### Values of work function and maximum atomic spin moment for sheets that contain sulfur

The work function and maximum atomic spin moment shown here for 7 sheets that contain sulfur come from LDA calculations run in GPAW. Before these calculations, all structures had been relaxed with rev-vdW-DF2.

| crystal | form | work function (eV) | max. spin moment of an atom (μB) |
|---|---|---|---|
| MnPS3 | 2 layers | 5.33 | 4.101 |
| FePS3 | single layer | 5.35 | 3.113 |
| Ga2FeS4 | 2 layers | 4.36 | 3.063 |
| MnPtS4 | 2 layers | 5.93 | 2.775 |
| MnSeS | 2 layers | 5.61 | 2.573 |
| HfCrTe2S2 | single layer | 5.43 | 2.376 |
| HfVTe2S2 | 2 layers | 5.30 | 1.056 |

- MnPtS4 comes out on top for work function with 5.93 eV, while Ga2FeS4 sits at the bottom with 4.36 eV.
- Knowing the work function of a crystal here doesn't tell you much about its maximum atomic spin moment.
- On average, the work function is 5.62 eV for the 3 crystals that contain manganese and 5.11 eV for the rest.